Calculated defect formation energy and density of states near the Fermi level of molybdenum vacancies in crystals that contain molybdenum

None of the numbers below were measured. The defect formation energy and density of states near the Fermi level of these 14 molybdenum vacancies in crystals that contain molybdenum were calculated with PBE in CP2K 2026.2.

<table>
<tr><th>crystal</th><th>crystal structure</th><th>defect</th><th>defect formation energy (eV)</th><th>DOS within 0.4 eV of the Fermi level (states/eV per atom)</th></tr>
<tr><td>TaMoSe4</td><td>–</td><td>Mo vacancy, sheet, cell of 35 atoms</td><td>4.242</td><td>0.517</td></tr>
<tr><td>WMo</td><td>P4/mmm</td><td>Mo vacancy, +0.75% biaxial strain in the (001) plane, cell of 31 atoms</td><td>3.524</td><td>0.521</td></tr>
<tr><td>NbRu6Mo</td><td>P4/mmm</td><td>Mo vacancy, +2% biaxial strain in the (001) plane, cell of 31 atoms</td><td>3.458</td><td>1.185</td></tr>
<tr><td>TiNbMo2</td><td>C2/m</td><td>Mo vacancy, cell of 31 atoms</td><td>3.102</td><td>1.077</td></tr>
<tr><td>TiTaMo4</td><td>Amm2</td><td>Mo vacancy (next to 4 Mo, 2 Ta and 2 Ti), cell of 35 atoms</td><td>3.036</td><td>0.768</td></tr>
<tr><td>ZrMoSi</td><td>Fmmm</td><td>Mo vacancy, cell of 23 atoms</td><td>3.029</td><td>0.667</td></tr>
<tr><td>ScTaMo4</td><td>F-43m</td><td>Mo vacancy, cell of 23 atoms</td><td>2.909</td><td>0.784</td></tr>
<tr><td>NbMoCN</td><td>P3m1</td><td>Mo vacancy, cell of 35 atoms</td><td>2.884</td><td>0.413</td></tr>
<tr><td>MoSiGe</td><td>I4mm</td><td>Mo vacancy, cell of 26 atoms</td><td>2.785</td><td>0.193</td></tr>
<tr><td>MoGe2</td><td>Pnma</td><td>Mo vacancy, cell of 23 atoms</td><td>2.170</td><td>0.256</td></tr>
<tr><td>Mo3B2</td><td>P4/mbm</td><td>Mo vacancy (12-fold site), cell of 29 atoms</td><td>1.447</td><td>0.508</td></tr>
<tr><td>TiMo3N4</td><td>P-6m2</td><td>Mo vacancy (site 2 of 2), cell of 31 atoms</td><td>1.082</td><td>0.418</td></tr>
<tr><td>TaMo7N8</td><td>P3m1</td><td>Mo vacancy (site 3 of 3), cell of 31 atoms</td><td>1.023</td><td>0.454</td></tr>
<tr><td>WMoN2</td><td>P3m1</td><td>Mo vacancy (site 2 of 2), cell of 31 atoms</td><td>0.239</td><td>0.408</td></tr>
</table>

The Mo vacancy in NbRu6Mo has the highest density of states near the Fermi level in the table, at 1.185 states/eV per atom, and the Mo vacancy in MoSiGe the lowest, at 0.193 states/eV per atom. Here density of states near the Fermi level and defect formation energy go hand in hand. Where the density of states near the Fermi level is higher, the defect formation energy is usually higher too. Not every crystal fits. The Mo vacancy in ScTaMo4 has a density of states near the Fermi level of 0.784 states/eV per atom and the Mo vacancy in TaMoSe4 one of 0.517 states/eV per atom, so the density of states near the Fermi level of the Mo vacancy in ScTaMo4 is higher. Yet the defect formation energy of the Mo vacancy in ScTaMo4 is lower: 2.909 eV against 4.242 eV.